Results for crystals that contain germanium: formation energy and band gap

This table contains 17 crystals that contain germanium together with their formation energy and band gap. None of the values were taken from elsewhere, since I calculated all of them with rVV10 in the unnamed plane-wave code.

```
crystal	formation energy (eV/atom)	band gap (eV)
GePbSe3 (P3m1)	-0.2059	0.00
GeSnSe2 (P2_1/m)	-0.3551	0.63
GePbSe2 (Pmc2_1)	-0.3925	0.64
ZnGeSe3 (R-3)	-0.2333	0.00
CdGePb2O4 (I4mm)	-1.0885	0.78
ScNbGe2F6 (Amm2)	-2.2986	0.00
HfNb2Ge3O9 (P4mm)	-2.1685	0.00
TaGeSnC (R3m)	0.3284	0.00
ZrSi4Ge2C3 (P3m1)	0.0735	0.00
GeBi4Te7 (P-3m1)	-0.2054	0.39
VGe2PS5 (P3m1)	-0.4080	0.00
Zn5Ge3O8 (Cm)	-1.2088	0.00
GePb4C3 (P3m1)	1.2320	0.00
GeSb2Se4 (I-4m2)	-0.1529	0.00
GePbSe2 (P2_1/m)	-0.3908	0.31
GeSiC2 (P-6m2)	0.5214	1.53
Ga3InGeTe7 (P3m1)	-0.1515	0.00
```

Comparing the band gap with the formation energy, I did not see a consistent pattern in these crystals. At the top of the range for formation energy is GePb4C3 with 1.2320 eV/atom, and at the bottom is ScNbGe2F6 with -2.2986 eV/atom.